# Computed density and mean nearest-neighbour distance, crystals of space group P3m1

Calculated values of density and mean nearest-neighbour distance follow for 9 crystals of space group P3m1. Method: AM05. Program: VASP 6.6.1.

```
crystal       density (g/cm³)  mean nearest-neighbour distance (Å)
SiC                     3.225                               1.8842
GeC                     5.808                               1.9871
Zn3HgO4                 7.304                               1.9927
SnC                     6.759                               2.1840
WMoSiC                 10.839                               2.2725
Al4Ni3Cu2Pt             7.401                               2.3880
GaAlAs2                 4.471                               2.4558
Ga2In4As3P3             5.058                               2.4838
Ga2In4Sb3As3            5.535                               2.6398
```

The density and the mean nearest-neighbour distance show no obvious connection here. SiC 1.8842 Å, GeC 1.9871 Å, SnC 2.1840 Å: with one element going down the group, the mean nearest-neighbour distance increases each time.